# Table of electron affinity and surface energy for films with (100) faces

The electron affinity and surface energy given here for 12 films with (100) faces came from r2SCAN calculations run in the unnamed code.

\begin{tabular}{lrrrr}
\hline
crystal & crystal structure & film & electron affinity (eV) & surface energy (J/m²) \\
\hline
SnSiO4(100) & I-4 & 10.5 Å & 5.0 & 0.702 \\
YSc2InN4(100) & I-4m2 & 6.9 Å & 2.6 & 1.113 \\
KAg2AsO4(100) & I-42m & 5.9 Å & 4.2 & 0.394 \\
SrS3(100) & Aea2 & 16.9 Å & 3.2 & 0.335 \\
SrCu2SiS4(100) & I-42m & 9.2 Å & 3.4 & 0.427 \\
MgZn2Hg2Te5(100) & I-4m2 & 8.9 Å & 4.0 & 0.237 \\
AlGa4P5(100) & Imm2 & 5.8 Å & 5.0 & 1.005 \\
Zn2CdTe3(100) & I-4m2 & 8.8 Å & 3.4 & 0.283 \\
Zn2GaNO2(100) & Cmc2\_1 & 4.8 Å & 3.5 & 1.020 \\
ThHfSi2O8(100) & I-4m2 & 10.3 Å & 2.5 & 0.874 \\
LaHS(100) & P4/nmm & 4.1 Å & 2.7 & 0.824 \\
AlGaO3(100) & C2/m & 11.9 Å & 3.3 & 0.629 \\
\hline
\end{tabular}

YSc2InN4(100) came out with the highest surface energy (1.113 J/m²), while MgZn2Hg2Te5(100) had the lowest (0.237 J/m²). In this set, the surface energy did not follow the electron affinity in any clear way. The 3 crystals that contain gallium averaged 0.885 J/m² in surface energy, while all other crystals averaged 0.577 J/m².